The estimated Vickers hardness and transverse speed of sound in the following table were computed in SevenNet with SevenNet-0, for 13 crystals that contain tin.

| crystal | structure | estimated Vickers hardness (GPa) | transverse speed of sound (km/s) |
|---|---|---|---|
| Si5Sn2C | P-42m | 3.8 | 2.48 |
| Ge3Sn3N8 | Cc | 8.0 | 3.11 |
| Si5Sn2C | Cmm2 | 4.6 | 2.78 |
| SiSn | Imm2 | 2.5 | 1.94 |
| GeSn5N8 | Pm | 5.3 | 2.51 |
| Si7Sn | P-4m2 | 5.8 | 3.56 |
| Ge3Sn3N8 | R-3m | 12.3 | 3.47 |
| Si5Ge8Sn6C | Pm | 2.7 | 1.92 |
| Si5GeSn2 | Cmm2 | 4.0 | 2.61 |
| Ge2SnN4 | R3m | 12.9 | 3.60 |
| Si10GeSn | Cm | 5.8 | 3.55 |
| GeSn | wurtzite | 1.8 | 1.50 |
| Si4Ge5Sn | Cm | 3.6 | 2.37 |

Crystals with a higher transverse speed of sound mostly have a higher estimated Vickers hardness as well. This does not hold for Si7Sn and Ge3Sn3N8 (R-3m). Although Si7Sn has a higher transverse speed of sound, 3.56 km/s against 3.47 km/s, its estimated Vickers hardness of 5.8 GPa is lower than the 12.3 GPa of Ge3Sn3N8 (R-3m).